### Films that contain aluminium compared by band gap, ionisation energy and electron affinity

This table holds band gap, ionisation energy and electron affinity for 8 films that contain aluminium. The values come from PBEsol calculations run in CP2K 2026.2. Structural relaxation was done beforehand, with r2SCAN.

```
crystal             crystal structure    film  band gap (eV)  ionisation energy (eV)  electron affinity (eV)
AlInCu2O4(10-10)                P-3m1  10.6 Å          0.244                     4.9                     4.7
Al2B3As5(100)                      C2   4.1 Å          0.324                     4.5                     4.2
Al2SbAs(11-20)                   P3m1   6.3 Å          0.593                     5.1                     4.5
AlAs(110)                 zinc blende  16.1 Å          0.916                     5.3                     4.4
Al3SbPN(010)                       Cm   3.6 Å          1.724                     5.6                     3.9
Al2Se3(010)                        Cc  10.0 Å          1.729                     5.9                     4.1
Al2In3As3P2(11-20)                R3m   4.1 Å          1.825                     5.6                     3.8
Li5AlO4(010)                     Pmmn  12.8 Å          3.315                     4.9                     1.6
```

The electron affinity ranges from 1.6 eV for Li5AlO4(010) up to 4.7 eV for AlInCu2O4(10-10). There is a tendency for the band gap to be smaller in crystals whose electron affinity is larger. An exception appears with Al2SbAs(11-20) (electron affinity 4.5 eV, band gap 0.593 eV) and Al2B3As5(100) (electron affinity 4.2 eV, band gap 0.324 eV): the crystal with the larger electron affinity, Al2SbAs(11-20), has the larger band gap.